I ran r2SCAN+SOC calculations in the unnamed code for 8 point defects in crystals that contain ruthenium. The table gives the resulting density of states near the Fermi level and distance to the site's neighbours for each of them.

```
crystal      crystal structure                      defect  DOS within 0.4 eV of the Fermi level (states/eV per atom)  mean distance to neighbours (Å)
VRu                  CsCl type  Ti-doped, cell of 32 atoms                                                      1.504                           2.5909
RuSi                 CsCl type  In-doped, cell of 32 atoms                                                      0.138                           2.6308
AlRu                 CsCl type  Mg-doped, cell of 32 atoms                                                      0.781                           2.6310
NbAlRu2                Heusler  Ga-doped, cell of 32 atoms                                                      0.070                           2.6764
Ru3Mo                 P6_3/mmc                       25% V                                                      0.995                           2.6839
Ru                         hcp                    6.25% Ag                                                      0.905                           2.7280
Al6Ni3PtRu2             P4/mmm                    8.33% Ge                                                      0.392                           2.7475
Ti4AlRu5                P4/mmm                       5% Hf                                                      0.260                           2.8565
```

Sorting the table by density of states near the Fermi level does not bring the distance to the site's neighbours values into any recognizable order. No crystal in the table has a distance to the site's neighbours above that of Ti4AlRu5 with 5% Hf (2.8565 Å) or below that of Ti-doped VRu (2.5909 Å).